**Table of net spin moment per atom, work function and mean nearest-neighbour distance for films with (111) faces**

The following table gives the net spin moment per atom, work function and mean nearest-neighbour distance for 14 films with (111) faces. The values are results of PBE calculations run in VASP.

\begin{tabular}{lrrrrr}
\hline
crystal & crystal structure & film & net moment per atom (μB) & work function (eV) & mean nearest-neighbour distance (Å) \\
\hline
Fe(111) & bcc & 6.5 Å & 2.573 & 3.95 & 2.392 \\
Co(111) & – & 8 Å, Co at the surface & 1.692 & 4.97 & 2.425 \\
MnFe4(111) & – & 8 Å, Mn at the surface & 2.811 & 3.65 & 2.427 \\
FeNi3(111) & – & 10 Å, Ni at the surface & 1.228 & 5.02 & 2.467 \\
Ni3Ag2(111) & – & 10 Å, Ag at the surface & 0.337 & 4.79 & 2.478 \\
Ni2Cu(111) & – & 12 Å, Cu at the surface & 0.354 & 4.90 & 2.484 \\
CoCu(111) & – & 8 Å, Co at the surface & 0.793 & 5.23 & 2.522 \\
MnNi6Pt(111) & – & 8 Å, Mn at the surface & 1.006 & 4.90 & 2.522 \\
CoRh(111) & – & 9 Å, Co at the surface & 1.313 & 4.66 & 2.533 \\
Fe3Pt2Os3(111) & – & 9 Å, Os at the surface & 0.930 & 5.46 & 2.568 \\
Ni2Pt3(111) & – & 12 Å, Ni at the surface & 0.524 & 4.83 & 2.618 \\
Fe2Au7(111) & – & 9 Å, Fe at the surface & 0.746 & 5.01 & 2.651 \\
Au7Mo2(111) & – & 9 Å, Mo at the surface & 0.061 & 5.08 & 2.724 \\
La2CeSn9(111) & – & 8 Å, La at the surface & 0.083 & 3.77 & 3.307 \\
\hline
\end{tabular}

The largest net spin moment per atom in the table belongs to MnFe4(111) (2.811 μB), whereas the smallest net spin moment per atom is found for Au7Mo2(111) (0.061 μB). Ordering the crystals by net spin moment per atom shows that the mean nearest-neighbour distance mostly runs the other way. Those with a larger net spin moment per atom usually have a smaller mean nearest-neighbour distance.

The trend does not hold for all pairs. The net spin moment per atom of Fe3Pt2Os3(111) is larger than that of Ni3Ag2(111) (0.930 μB against 0.337 μB), but its mean nearest-neighbour distance is larger (2.568 Å against 2.478 Å). CoRh(111) and Ni2Cu(111) also depart from the tendency. The net spin moment per atom of CoRh(111) is larger (1.313 μB compared with 0.354 μB), but its mean nearest-neighbour distance is larger, at 2.533 Å against 2.484 Å for Ni2Cu(111). Separating out the 5 crystals that contain iron gives a mean net spin moment per atom of 1.658 μB for this subset and 0.685 μB for the others.